These are calculated values, not measured ones: elastic constant C44 and elastic constant C13 for 9 crystals that contain arsenic, computed with PBEsol using the unnamed plane-wave code.

| crystal | C44 (GPa) | C13 (GPa) |
|---|---|---|
| AlIn5Sb3As3 (P3m1) | 20.8 | 28.8 |
| Al2GaSb2As (P3m1) | 28.8 | 30.4 |
| ZnTlAsSe (R3m) | 19.2 | 31.5 |
| AlIn4As5 (R3m) | 24.9 | 33.1 |
| BaHfAs2 (R-3m) | 58.0 | 52.3 |
| Ga3CuAs2Se2 (P-4m2) | 45.3 | 53.3 |
| Si3As3N (P6_3/m) | 35.5 | 53.5 |
| ZnCdSi2As4 (I-4) | 50.1 | 55.0 |
| NbAs (NiAs type) | 106.8 | 149.4 |

The elastic constant C44 ranges from 19.2 GPa for ZnTlAsSe up to 106.8 GPa for NbAs. There is a tendency for the elastic constant C13 to be higher where the elastic constant C44 is higher. An exception to this is BaHfAs2 compared with Si3As3N. Its elastic constant C44 is higher (58.0 GPa against 35.5 GPa), and still its elastic constant C13 (52.3 GPa) is lower than that of Si3As3N (53.5 GPa).